Listed here are 16 crystals with the rock-salt structure and their lattice parameter a, Grüneisen parameter and maximum zone-centre phonon frequency without LO shift, each value calculated by UPET with PET-OMAD-S.

| crystal | a (Å) | Grüneisen parameter at 300 K | max. phonon at Γ, no LO shift (cm⁻¹) |
|---|---|---|---|
| CaO | 4.77 | 1.53 | 269.0 |
| MgTe | 5.90 | 1.42 | 154.2 |
| AlN | 4.05 | 1.83 | 451.7 |
| NaCl | 5.61 | 1.54 | 165.8 |
| BaSe | 6.56 | 1.52 | 106.2 |
| RbCl | 6.54 | 1.56 | 111.3 |
| MgS | 5.18 | 1.97 | 250.1 |
| RbF | 5.61 | 1.76 | 146.2 |
| YN | 4.85 | 1.82 | 235.4 |
| KCl | 6.24 | 1.63 | 134.8 |
| TiB | 4.49 | 1.24 | 545.2 |
| BaTe | 6.94 | 1.66 | 95.7 |
| NaI | 6.41 | 1.69 | 112.8 |
| LiCl | 5.06 | 2.05 | 198.1 |
| ZrB | 4.87 | 1.34 | 451.3 |
| CaSe | 5.87 | 1.40 | 179.2 |

No clear relation between lattice parameter a and Grüneisen parameter shows in this table.